**Formation energy, density of states near the Fermi level and mean nearest-neighbour distance of crystals that contain molybdenum**

For 8 crystals that contain molybdenum, formation energy, density of states near the Fermi level and mean nearest-neighbour distance were calculated with PBEsol in the unnamed code and are tabulated below. The column of mean atomic mass follows directly from each formula. These calculations leave open whether all crystals can be made, and some are known only on paper.

```
crystal     structure  mean atomic mass (u)  formation energy (eV/atom)  DOS within 0.2 eV of the Fermi level (states/eV per atom)  mean nearest-neighbour distance (Å)
Ru2WMo         P4/mmm                 120.5                        0.06                                                        1.0                               2.7223
NiMo3      Cu3Au type                  86.6                        0.09                                                        0.8                               2.7071
CoCuAgMo        F-43m                  81.6                        0.41                                                        1.1                               2.5812
NbAlMoC         P-6m2                  57.0                       -0.41                                                        0.4                               2.2944
Mo2SiC          P-6m2                  58.0                       -0.17                                                        0.4                               2.2798
WMoSiC           P3m1                  80.0                       -0.12                                                        0.3                               2.2770
CrMoTe2C2        P2/m                  71.2                        0.72                                                        0.5                               2.1546
Cd2MoSiO6       Fm-3m                  44.5                       -1.63                                                        0.3                               1.9733
```

The 3 crystals that contain silicon have a mean density of states near the Fermi level of 0.3 states/eV per atom, against 0.8 states/eV per atom for the rest. A larger mean nearest-neighbour distance tends to go with a higher density of states near the Fermi level. NbAlMoC and CrMoTe2C2 run against this trend. The mean nearest-neighbour distance of NbAlMoC is larger (2.2944 Å against 2.1546 Å), but its density of states near the Fermi level is lower (0.4 states/eV per atom against 0.5 states/eV per atom).